Calculated mean nearest-neighbour distance, elastic constant C44 and Debye temperature: crystals that contain strontium

The table lists mean nearest-neighbour distance, elastic constant C44 and Debye temperature for 11 crystals that contain strontium. All values were calculated with PET-OMAD-S in UPET 0.3.1.

```
crystal             mean nearest-neighbour distance (Å)  C44 (GPa)  elastic Debye temperature (K)
SrPd5 (P6/mmm)                                     2.74         59                            304
SrZn2Cu3 (P6/mmm)                                  2.61         38                            289
SrNiF6 (R-3m)                                      1.89         28                            342
SrGa2P2 (P6_3/mmc)                                 2.55         45                            377
Sr6TiO8 (Fm-3m)                                    2.27         63                            479
SrPdGe3 (I4mm)                                     2.65         33                            244
SrO (NiAs type)                                    2.55         36                            397
SrPt2Si (P6_222)                                   2.55         52                            251
SrFe2P2 (I4/mmm)                                   2.37         56                            426
Sr2PI (R-3m)                                       3.11         17                            214
SrZn2As2 (P-3m1)                                   2.64         30                            295
```

Where the Debye temperature is higher, the mean nearest-neighbour distance is usually smaller. One exception is SrPd5. Its Debye temperature of 304 K exceeds the 251 K of SrPt2Si. Its mean nearest-neighbour distance, 2.74 Å, is nevertheless larger than the 2.55 Å of SrPt2Si. The mean nearest-neighbour distance is largest for Sr2PI (3.11 Å). It is smallest for SrNiF6 (1.89 Å).